# Density and mean nearest-neighbour distance across crystals that contain cadmium

This page collects the calculated density and mean nearest-neighbour distance of 15 crystals that contain cadmium, obtained with MACE-MPA-0 in MACE 0.3.16.

```
crystal      structure  density (g/cm³)  mean nearest-neighbour distance (Å)
Mg6ZnCdO8           Cm              3.7                               1.9964
InCdS2Cl          P2/m              4.3                               2.6009
ZnCd3S4             Cm              4.5                               2.4666
Mg2CdAs2         P-4m2              4.6                               2.7421
SrCd2Si2         P-3m1              4.6                               2.8248
Cd2SeS            P3m1              4.9                               2.6124
MnCdO2             R3m              5.3                               2.1109
MgCd2O3             Cm              5.4                               2.0883
MgCd3O4           P3m1              5.6                               2.1338
SrCd2Sb2         P-3m1              5.9                               3.0136
Cd2TeO            P3m1              6.0                               2.3934
Mg3Zn2Cd3O8       Pmm2              6.1                               2.1491
Cd4Se3S           Pmmm              6.5                               2.8131
Zn3CdO4          Pm-3m              6.9                               2.2359
Zn3Cd             Pmm2              7.5                               2.7661
```

The density ranges from 3.7 g/cm³ for Mg6ZnCdO8 to 7.5 g/cm³ for Zn3Cd. In this table, mean nearest-neighbour distance and density show no clear relation.